**Band gap and volume per atom of crystals of space group R-3m**

The table lists the band gap and volume per atom of 6 crystals of space group R-3m, calculated with PBEsol+D3(BJ) in VASP. The mean atomic mass is not a calculated result but follows from the formula.

```
crystal       band gap (eV)  mean atomic mass (u)  volume per atom (Å³)
Mg3ZnSi2O8            3.765                 23.03                  9.32
Mg3ZnSn2O8            1.237                 35.98                 11.16
As                    0.000                 74.92                 19.85
Mg3ZnGe2O8            2.251                 29.40                 10.08
Cs2Pb2Br3Cl3          1.433                102.63                 36.43
CdCl2                 3.390                 61.10                 23.46
```

Of all entries, Cs2Pb2Br3Cl3 has the largest volume per atom (36.43 Å³) and Mg3ZnSi2O8 the smallest (9.32 Å³). Crystals with a higher mean atomic mass mostly have a larger volume per atom as well.

Compare As with CdCl2: mean atomic mass 74.92 u against 61.10 u, volume per atom 19.85 Å³ against 23.46 Å³. The mean atomic mass of As is higher, and still its volume per atom is smaller. Averaged over the 3 crystals that contain oxygen, the volume per atom is 10.19 Å³, against 26.58 Å³ for the others.